Distance to the site's neighbours, density of states near the Fermi level and change in volume per atom in a set of point defects in crystals that contain hafnium

Below are the distance to the site's neighbours, density of states near the Fermi level and change in volume per atom of 9 point defects in crystals that contain hafnium. They were calculated with r2SCAN. The program was VASP 6.6.1.

| crystal | crystal structure | defect | mean distance to neighbours (Å) | DOS within 0.4 eV of the Fermi level (states/eV per atom) | change in volume (%) |
|---|---|---|---|---|---|
| HfTiSi2Ge2 | F222 | 25% Sc | 2.8016 | 0.36 | 0.33 |
| Zr2HfCN2 | P3m1 | P-doped, cell of 24 atoms | 2.4606 | 0.29 | 4.26 |
| Hf4CN | Cmmm | W-doped, cell of 24 atoms | 2.1650 | 0.40 | -1.76 |
| ZrHfSi2 | Amm2 | Ga-doped, cell of 24 atoms | 2.7288 | 0.28 | 0.69 |
| HfTi3Si4 | Pm | 6.25% Al | 2.6502 | 0.38 | 0.77 |
| HfN | rock salt | F-doped, cell of 32 atoms | 2.4577 | 0.29 | 1.34 |
| HfTa4NbC6 | P2/m | O-doped, cell of 24 atoms | 2.3638 | 0.27 | 0.36 |
| Zr3HfN4 | C2/m | 25% C | 2.2845 | 0.28 | 2.14 |
| HfC | rock salt | N-doped, cell of 32 atoms | 2.3210 | 0.12 | -0.44 |

The change in volume per atom ranges from -1.76 % for W-doped Hf4CN to 4.26 % for P-doped Zr2HfCN2. In this table, the change in volume per atom and the distance to the site's neighbours show no clear relation. Of the crystals in the table, 3 contain zirconium. For these, the change in volume per atom averages 2.36 %. For the rest, it averages 0.10 %.